### Band gaps for crystals that contain aluminium

This table holds band gaps of 7 crystals that contain aluminium. None of it is measured. I calculated everything with LAK in VASP. The geometries come from an earlier PBE relaxation. The mean atomic mass is not computed. I derived it from the formula.

| crystal | structure | band gap (eV) | mean atomic mass (u) |
|---|---|---|---|
| AlPd3 | Cu3Au type | 0.00 | 87 |
| Al2In2SbAs2P | Pm | 1.07 | 73 |
| AlInP2 | Cm | 2.42 | 51 |
| ScAlInN3 | Imm2 | 2.59 | 38 |
| GaAlN2 | I4_1/amd | 2.82 | 31 |
| YAlGaN3 | Cm | 3.07 | 38 |
| LuAlGa2O6 | Cm | 3.48 | 44 |

A higher mean atomic mass tends to go with a smaller band gap, though not in every case. Compare LuAlGa2O6 and GaAlN2. The mean atomic mass of LuAlGa2O6 is higher (44 u against 31 u), but its band gap, 3.48 eV, is larger than that of GaAlN2, 2.82 eV.